The table lists work function and density of states near the Fermi level for 8 sheets that contain tellurium. All values were calculated at the PBE level with GPAW. Before these calculations, all structures had been relaxed with PBE+D3(BJ).

<table>
<tr><th>crystal</th><th>form</th><th>work function (eV)</th><th>DOS within 0.2 eV of the Fermi level (states/eV per atom)</th></tr>
<tr><td>WTe2</td><td>single layer</td><td>4.4</td><td>0.172</td></tr>
<tr><td>WMoTe4</td><td>2 layers</td><td>4.4</td><td>0.234</td></tr>
<tr><td>ZrTe2</td><td>turned 180°, Te over Te</td><td>4.8</td><td>0.305</td></tr>
<tr><td>In2Te3</td><td>2 layers</td><td>5.2</td><td>0.340</td></tr>
<tr><td>TiSbTe2Se2</td><td>2 layers</td><td>5.1</td><td>0.347</td></tr>
<tr><td>PtTe</td><td>3 layers</td><td>4.5</td><td>0.480</td></tr>
<tr><td>ZrHfNbTe6</td><td>single layer</td><td>4.6</td><td>0.526</td></tr>
<tr><td>FeTe</td><td>2 layers</td><td>4.2</td><td>0.641</td></tr>
</table>

The work function does not follow the density of states near the Fermi level in any obvious way. The largest work function in the table belongs to In2Te3, at 5.2 eV. The smallest belongs to FeTe, at 4.2 eV.